## Mean nearest-neighbour distance, ionisation energy and surface energy of films that contain oxygen

The values of mean nearest-neighbour distance, ionisation energy and surface energy in this table are calculated, not measured. They come from PBEsol runs in VASP for 10 films that contain oxygen.

| crystal | crystal structure | film | mean nearest-neighbour distance (Å) | ionisation energy (eV) | surface energy (J/m²) |
|---|---|---|---|---|---|
| NaClO4(001) | Cmcm | 7.1 Å | 1.60 | 7.6 | 0.10 |
| GeO2(001) | rutile | 7.2 Å | 1.83 | 7.0 | 2.32 |
| Na2SO4(010) | Fddd | 4.9 Å | 1.73 | 6.4 | 0.29 |
| Bi2O3(001) | P-42_1c | 8.3 Å | 2.14 | 6.3 | 0.67 |
| Ag2CO3(001) | P2_1/m | 9.8 Å | 1.56 | 6.2 | 0.34 |
| GaAgO2(11-20) | P3m1 | 9.4 Å | 1.94 | 6.0 | 0.15 |
| Mg2ZnO3(001) | C2/m | 11.3 Å | 2.04 | 5.6 | 1.44 |
| MgZn2CdO4(010) | Amm2 | 7.9 Å | 1.91 | 5.6 | 2.44 |
| Ba2TaBiO6(010) | C2/m | 12.1 Å | 2.13 | 5.2 | 0.69 |
| BaO(001) | rock salt | 11.2 Å | 2.58 | 3.1 | 0.35 |

Where the ionisation energy is higher, the mean nearest-neighbour distance is mostly smaller. Bi2O3(001) and MgZn2CdO4(010) do not fit the tendency. The ionisation energy is 6.3 eV for Bi2O3(001) and 5.6 eV for MgZn2CdO4(010). The mean nearest-neighbour distance is 2.14 Å for Bi2O3(001) and 1.91 Å for MgZn2CdO4(010), so the mean nearest-neighbour distance of Bi2O3(001) is larger. NaClO4(001) has the highest ionisation energy in the table, at 7.6 eV. BaO(001) has the lowest, at 3.1 eV.